Calculated ionisation energy and electron affinity of single layers

For 16 single layers, the ionisation energy and electron affinity were calculated with LDA using PySCF, and the results are given in the following table. The structures used here had previously been relaxed with PBEsol.

| crystal | ionisation energy (eV) | electron affinity (eV) |
|---|---|---|
| SnPbSeS | 4.536 | 3.48 |
| Pb2SeS | 4.713 | 3.50 |
| PbSe | 4.719 | 3.65 |
| PtTe2 | 4.917 | 4.13 |
| GeS | 5.014 | 3.78 |
| SnAsSe3 | 5.281 | 4.65 |
| BiSb3Se6 | 5.572 | 5.04 |
| SrBiSe2F | 5.671 | 5.03 |
| PtSe2 | 5.724 | 4.30 |
| NbReMo2S8 | 5.809 | 4.57 |
| MnBi2S4 | 5.933 | 5.15 |
| MoS2 | 6.183 | 4.35 |
| PtS2 | 6.258 | 4.49 |
| CrAlBr6 | 6.633 | 5.00 |
| CrGaBr6 | 6.650 | 5.13 |
| HgGeCl6 | 7.566 | 5.23 |

- The highest ionisation energy in the table was that of HgGeCl6 (7.566 eV), and the lowest was that of SnPbSeS (4.536 eV).
- The electron affinity and the ionisation energy generally rose together: a larger electron affinity mostly went with a higher ionisation energy.
- One exception was BiSb3Se6, whose electron affinity of 5.04 eV was larger than the 4.35 eV of MoS2, while its ionisation energy, 5.572 eV, was lower than that of MoS2, 6.183 eV.
- The 3 crystals that contain lead had a mean ionisation energy of 4.656 eV, compared with 5.939 eV for the others.